This section treats 6 crystals that contain aluminium. The table gives their effective electron mass and mean nearest-neighbour distance, each computed with PBEsol in Quantum ESPRESSO.

\begin{tabular}{lrrr}
\hline
crystal & structure & electron mass (mₑ) & mean nearest-neighbour distance (Å) \\
\hline
Al4SbAs3 & R3m & 0.317 & 2.48 \\
AlGa2As3 & P6\_3mc & 0.052 & 2.45 \\
AlGaAsP & R3m & 0.118 & 2.39 \\
Sc2AlInN4 & P-4m2 & 0.310 & 2.04 \\
ScAlGa2O6 & R3 & 0.378 & 1.92 \\
AlInB6N8 & Cm & 0.611 & 1.55 \\
\hline
\end{tabular}

- For the mean nearest-neighbour distance, Al4SbAs3 marks the upper end of the table at 2.48 Å, and AlInB6N8 marks the lower end at 1.55 Å.
- Crystals with a larger effective electron mass mostly have a smaller mean nearest-neighbour distance.
- One exception concerns Al4SbAs3 and AlGaAsP: Al4SbAs3 has the larger effective electron mass, 0.317 mₑ compared with 0.118 mₑ, but its mean nearest-neighbour distance, 2.48 Å, is larger than the 2.39 Å of AlGaAsP.